The table summarizes PET-OMat-S results from UPET for the shear modulus and minimum optical phonon frequency of 7 crystals of four elements.

```
crystal,structure,shear modulus (GPa),min. optical phonon at Γ (cm⁻¹)
ZnCdHgSe3,P3m1,17.7,26.57
ZrTi6PtSi8,Pm,65.3,49.50
TiCrPb2O6,P4/mmm,71.0,-134.00
ZrHfMoN3,P-3m1,92.4,72.93
Zr2VRu3Si3,Amm2,94.2,102.31
Ta5MoC3N3,Imm2,160.5,119.58
TaMo2CN2,P3m1,188.3,131.19
```

The highest minimum optical phonon frequency in the table belongs to TaMo2CN2 (131.19 cm⁻¹), and the lowest to TiCrPb2O6 (-134.00 cm⁻¹). There is a general trend for the shear modulus to be higher where the minimum optical phonon frequency is higher. Not every crystal follows this pattern. Compare ZnCdHgSe3 and TiCrPb2O6, whose minimum optical phonon frequency values are 26.57 cm⁻¹ and -134.00 cm⁻¹, respectively. Although the minimum optical phonon frequency of ZnCdHgSe3 is higher, its shear modulus (17.7 GPa) is lower than that of TiCrPb2O6 (71.0 GPa). Negative values in the phonon frequencies should be read as imaginary frequencies. Where they appear, the structure is not stable in this form.